**Screening crystals that contain sulfur by effective hole mass and minimum direct gap**

Here we give the effective hole mass and minimum direct gap for 9 crystals that contain sulfur. These are calculated values, obtained with revPBE in SIESTA. All calculations start from structures previously relaxed with PBE. Mean atomic masses were not computed in this study but derived from the formulas.

| crystal | structure | hole mass (mₑ) | minimum direct gap (eV) | mean atomic mass (u) |
|---|---|---|---|---|
| Pb5Te4S | I4/mmm | 0.1 | 0.58 | 158 |
| CdPbSeS | R3m | 0.5 | 1.06 | 108 |
| CdPbS2 | R3m | 1.0 | 1.59 | 96 |
| ZnPbSeS | R3m | 0.5 | 1.11 | 96 |
| MgCd5Se3S3 | P3m1 | 0.3 | 1.05 | 77 |
| Zn5TeSe2S2 | R3m | 0.3 | 0.53 | 68 |
| MgZn5Se3S3 | P3m1 | 0.4 | 1.80 | 57 |
| CaAl4PbS8 | P422 | 1.4 | 3.31 | 44 |
| KNaH2S2 | Pm | 1.1 | 3.13 | 21 |

At the two ends of the effective hole mass range stand CaAl4PbS8, at the top with 1.4 mₑ, and Pb5Te4S, at the bottom with 0.1 mₑ. There is a general trend for the effective hole mass and the minimum direct gap to rise together, although it does not hold for every crystal. The rule does not hold for every pair. Although CdPbSeS has the larger effective hole mass (0.5 mₑ, compared with 0.4 mₑ for MgZn5Se3S3), its minimum direct gap of 1.06 eV is smaller than the 1.80 eV of MgZn5Se3S3. Mean effective hole mass: 0.4 mₑ for the 5 crystals that contain selenium, 0.9 mₑ for all others.